Calculated density and effective electron mass for crystals that contain indium

Below are 6 crystals that contain indium. Their density and effective electron mass come from calculations with HISS+SOC, run in the unnamed code.

```
crystal              density (g/cm³)  electron mass (mₑ)
In5As4P (Imm2)                   5.5                0.05
Al3Ga2InSb6 (P3m1)               5.0                0.09
Al4In2Sb4AsP (Cm)                4.6                0.16
Al5Ga2InSb4As4 (P1)              4.5                0.28
Al5GaIn2Sb4As4 (P1)              4.6                0.30
Al3Ga2InP6 (P3m1)                3.4                0.31
```

For most crystals here, the density and the effective electron mass change in opposite directions. A higher density usually comes with a smaller effective electron mass. Not every pair fits. Compare Al5GaIn2Sb4As4 (density 4.6 g/cm³, effective electron mass 0.30 mₑ) with Al5Ga2InSb4As4 (density 4.5 g/cm³, effective electron mass 0.28 mₑ). The density is higher for Al5GaIn2Sb4As4, and yet the effective electron mass is larger.